# Calculated distance to the site's neighbours and change in volume per atom for point defects in crystals that contain oxygen

This brief covers 8 point defects in crystals that contain oxygen. Their distance to the site's neighbours and change in volume per atom were calculated with MACE-MPA-0+D3(BJ), run in MACE 0.3.16.

| crystal | crystal structure | defect | mean distance to neighbours (Å) | change in volume (%) |
|---|---|---|---|---|
| KNbO3 | R3m | W-doped, cell of 35 atoms | 1.89 | -1.201 |
| ScAlO3 | R3c | 25% Zr | 2.16 | 0.341 |
| Hf2N2O | C2/m | 16.7% C | 2.19 | 0.942 |
| TiZnO3 | C2/m | Mg-doped, cell of 30 atoms | 2.11 | -0.119 |
| ZrHf2TiO8 | Pmm2 | 12.5% N | 2.06 | 0.589 |
| Ta2O5 | Cmmm | 12.5% Pd | 1.99 | -0.413 |
| NbNO | P2_1/c | 25% C | 2.13 | 0.786 |
| SrTiO3 | Cm | 16.7% V, +0.75% biaxial strain in the (11-20) plane | 1.96 | -0.259 |

As a tendency, a larger distance to the site's neighbours goes with a larger change in volume per atom. For ScAlO3 with 25% Zr and ZrHf2TiO8 with 12.5% N the order is different: ScAlO3 with 25% Zr has the larger distance to the site's neighbours (2.16 Å versus 2.06 Å), while its change in volume per atom (0.341 %) is smaller than that of ZrHf2TiO8 with 12.5% N (0.589 %).